Computed change in volume per atom, gap between filled and empty levels and substitution energy of selected point defects in crystals that contain oxygen

The table lists the change in volume per atom, gap between filled and empty levels and substitution energy of 14 point defects in crystals that contain oxygen. All values were calculated with r2SCAN in the unnamed code.

| crystal | crystal structure | defect | change in volume (%) | gap between filled and empty levels (eV) | substitution energy (eV) |
|---|---|---|---|---|---|
| Sc2O3 | C2/m | P-doped, cell of 45 atoms | 2.951 | 0.696 | 8.08 |
| MoO2 | fluorite | P-doped, cell of 48 atoms | 2.722 | 0.000 | 7.15 |
| CaMoO4 | I4_1/a | P-doped, cell of 24 atoms | 7.329 | 0.871 | 6.57 |
| HfO2 | Pca2_1 | H-doped, cell of 24 atoms | -0.424 | 0.542 | 6.37 |
| SnO2 | Pa-3 | P-doped, cell of 24 atoms | 8.228 | 0.000 | 6.19 |
| SiO2 | P4_2/mnm | F-doped, cell of 24 atoms | 4.530 | 0.000 | 5.15 |
| CaSc2O4 | Cmcm | Cd-doped, cell of 42 atoms | -0.136 | 3.395 | 4.31 |
| ZrHfSiGeO8 | I-4 | Ta-doped, cell of 48 atoms | -0.608 | 1.103 | 3.57 |
| Ga2O3 | C2/m | Rh-doped, cell of 30 atoms | 0.818 | 1.821 | 3.06 |
| InAgO2 | R-3m | Cd-doped, cell of 28 atoms | 0.333 | 0.000 | 2.57 |
| ZrSO | P4/nmm | Sc-doped, cell of 24 atoms | -0.017 | 0.000 | 1.15 |
| BaSb2O6 | P-31m | Ca-doped, cell of 54 atoms | -2.231 | 3.730 | 0.72 |
| Pt2Bi2O7 | Fd-3m | As-doped, cell of 44 atoms | -0.307 | 0.910 | 0.64 |
| SrLu2O4 | Cmcm | Ca-doped, cell of 28 atoms | -1.288 | 3.463 | -0.14 |

The substitution energy ranges from -0.14 eV for Ca-doped SrLu2O4 to 8.08 eV for P-doped Sc2O3. The substitution energy and the change in volume per atom tend to rise together. This holds for most, though not necessarily all, entries. H-doped HfO2 and Rh-doped Ga2O3 go against this tendency. H-doped HfO2 has the higher substitution energy, 6.37 eV against 3.06 eV. Yet its change in volume per atom is smaller, -0.424 % against 0.818 %. The defect energies assume neutral defects. Atoms added or removed are exchanged with the pure elements.